Computed density of states at the Fermi level and maximum zone-centre phonon frequency without LO shift for crystals that contain titanium

For 9 crystals that contain titanium, density of states at the Fermi level and maximum zone-centre phonon frequency without LO shift were calculated with PBE, using the unnamed code. The results are tabulated below.

```json
[
  {"crystal": "Sr2TiRuO6 (I4/m)", "DOS at the Fermi level (states/eV per atom)": 0.23, "max. phonon at Γ, no LO shift (cm⁻¹)": 762.99},
  {"crystal": "Ba2TiPbO6 (P4/mmm)", "DOS at the Fermi level (states/eV per atom)": 0.02, "max. phonon at Γ, no LO shift (cm⁻¹)": 648.54},
  {"crystal": "Ba2TiRuO6 (P4/mmm)", "DOS at the Fermi level (states/eV per atom)": 0.37, "max. phonon at Γ, no LO shift (cm⁻¹)": 602.27},
  {"crystal": "ZrTi2N3 (Immm)", "DOS at the Fermi level (states/eV per atom)": 0.43, "max. phonon at Γ, no LO shift (cm⁻¹)": 558.95},
  {"crystal": "TiN (rock salt)", "DOS at the Fermi level (states/eV per atom)": 0.43, "max. phonon at Γ, no LO shift (cm⁻¹)": 505.67},
  {"crystal": "Ti4Al3Ga (Pmmm)", "DOS at the Fermi level (states/eV per atom)": 0.87, "max. phonon at Γ, no LO shift (cm⁻¹)": 326.91},
  {"crystal": "Ti2CuAg (P4mm)", "DOS at the Fermi level (states/eV per atom)": 0.62, "max. phonon at Γ, no LO shift (cm⁻¹)": 291.04},
  {"crystal": "TiV (Cmmm)", "DOS at the Fermi level (states/eV per atom)": 2.16, "max. phonon at Γ, no LO shift (cm⁻¹)": 192.96},
  {"crystal": "TiTa (Cmmm)", "DOS at the Fermi level (states/eV per atom)": 1.86, "max. phonon at Γ, no LO shift (cm⁻¹)": 171.14}
]
```

Density of states at the Fermi level and maximum zone-centre phonon frequency without LO shift tend to move in opposite directions: where density of states at the Fermi level is higher, maximum zone-centre phonon frequency without LO shift is usually lower. Sr2TiRuO6 and Ba2TiPbO6 go against this tendency. Sr2TiRuO6 has the higher density of states at the Fermi level (0.23 states/eV per atom against 0.02 states/eV per atom), yet its maximum zone-centre phonon frequency without LO shift is higher: 762.99 cm⁻¹ against 648.54 cm⁻¹. Of all entries, Sr2TiRuO6 shows the highest maximum zone-centre phonon frequency without LO shift (762.99 cm⁻¹) and TiTa the lowest (171.14 cm⁻¹). The 3 crystals that contain oxygen have a mean maximum zone-centre phonon frequency without LO shift of 671.27 cm⁻¹. The others average 341.11 cm⁻¹.